## Calculated mean nearest-neighbour distance and density for crystals of two elements

This table holds mean nearest-neighbour distance and density for 16 crystals of two elements. The values come from r2SCAN+rVV10 calculations in the unnamed code. The column for mean atomic mass is derived from the formula alone.

\begin{tabular}{lrrr}
\hline
crystal & mean atomic mass (u) & mean nearest-neighbour distance (Å) & density (g/cm³) \\
\hline
MnGa4 (Im-3m) & 67 & 2.3936 & 6.564 \\
Mn3Ir (P6\_3/mmc) & 89 & 2.4298 & 13.111 \\
Te2C (R-3c) & 89 & 1.9054 & 4.376 \\
NiSi2 (fluorite) & 38 & 2.3272 & 4.915 \\
Y3O (P6\_322) & 71 & 2.4438 & 5.076 \\
HfO2 (P4\_2/nmc) & 70 & 2.0595 & 10.606 \\
ZrS2 (CdI2 type) & 52 & 2.5655 & 3.764 \\
CS2 (R-3c) & 25 & 1.5516 & 1.640 \\
SiS2 (CdI2 type) & 31 & 2.3055 & 2.786 \\
HC (Pbca) & 7 & 1.0845 & 1.172 \\
NbF4 (I4/mmm) & 34 & 1.9392 & 4.347 \\
WS2 (P6\_3mc) & 83 & 2.4175 & 7.631 \\
CaF2 (fluorite) & 26 & 2.3458 & 3.261 \\
Ni3Sn4 (C2/m) & 93 & 2.5747 & 8.824 \\
YC2 (I4/mmm) & 38 & 1.6763 & 4.528 \\
ZrS2 (P6\_3mc) & 52 & 2.5654 & 3.718 \\
\hline
\end{tabular}

- The density is highest for Mn3Ir (13.111 g/cm³) and lowest for HC (1.172 g/cm³).
- As a rule, a higher density goes with a higher mean atomic mass in this table.
- Compare MnGa4 and Te2C: the density is 6.564 g/cm³ against 4.376 g/cm³, the mean atomic mass 67 u against 89 u, so MnGa4 combines a higher density with a mean atomic mass that is lower.
- Since density is mean atomic mass over volume per atom, Te2C is less dense than MnGa4 when its larger volume per atom (33.799 Å³ against 16.891 Å³) outweighs its heavier atoms, which is the case here.
- The 4 crystals that contain carbon have a mean density of 2.929 g/cm³, the others one of 6.217 g/cm³.
- For Te2C and NbF4, the density is close (4.376 g/cm³, 4.347 g/cm³), while the mean atomic mass is not (89 u, 34 u).